**Films with (11-20) faces: calculated ionisation energy and band gap**

This table covers 17 films with (11-20) faces. The columns give ionisation energy and band gap, calculated with PBE using SIESTA. All structures come from an earlier relaxation with r2SCAN.

| crystal | crystal structure | film | ionisation energy (eV) | band gap (eV) |
|---|---|---|---|---|
| ScAlO3(11-20) | R3c | 5.1 Å | 6.287 | 3.573 |
| ZnCdSeS(11-20) | R3m | 8.0 Å | 5.866 | 1.939 |
| KNO3(11-20) | R3m | 8.3 Å | 5.775 | 2.985 |
| Zn2SeS(11-20) | P3m1 | 9.7 Å | 5.769 | 2.557 |
| AlInP2(11-20) | R3m | 4.0 Å | 5.656 | 2.154 |
| CsGeCl3(11-20) | R3m | 3.9 Å | 5.474 | 3.486 |
| Si3Sn(11-20) | P3m1 | 6.0 Å, H-capped | 5.064 | 2.059 |
| NaLuS2(11-20) | R-3m | 7.7 Å | 4.804 | 2.510 |
| AlGa2Sb2As(11-20) | P3m1 | 6.4 Å | 4.751 | 0.223 |
| GaInBiAs(11-20) | R3m | 8.8 Å | 4.309 | 0.653 |
| LaY3O6(11-20) | P3m1 | 7.4 Å | 4.034 | 3.211 |
| KYS2(11-20) | R-3m | 6.1 Å | 3.871 | 1.712 |
| BaCd2P2(11-20) | P-3m1 | 4.5 Å | 3.660 | 1.325 |
| Na2PtC2(11-20) | P-3m1 | 4.5 Å | 2.564 | 0.908 |
| Ba2PCl(11-20) | R-3m | 9.2 Å | 2.397 | 1.514 |
| K2PtC2(11-20) | P-3m1 | 7.8 Å | 2.253 | 0.448 |
| Rb2PdC2(11-20) | P-3m1 | 10.7 Å | 1.978 | 1.514 |

Of all entries, ScAlO3(11-20) has the largest band gap (3.573 eV). AlGa2Sb2As(11-20) has the smallest (0.223 eV). Crystals with a higher ionisation energy mostly have a larger band gap as well. One exception involves ZnCdSeS(11-20) and LaY3O6(11-20). Of the two, ZnCdSeS(11-20) has the higher ionisation energy, 5.866 eV to 4.034 eV. Its band gap, at 1.939 eV, is smaller than the 3.211 eV of LaY3O6(11-20). AlGa2Sb2As(11-20) and Ba2PCl(11-20) are another exception. AlGa2Sb2As(11-20) has the higher ionisation energy, at 4.751 eV against 2.397 eV. Yet its band gap is smaller, at 0.223 eV against 1.514 eV. The ionisation energy hardly separates NaLuS2(11-20) (4.804 eV) from AlGa2Sb2As(11-20) (4.751 eV). The band gap does, at 2.510 eV and 0.223 eV. For the 3 crystals that contain oxygen, the mean band gap is 3.256 eV. For the rest it is 1.643 eV.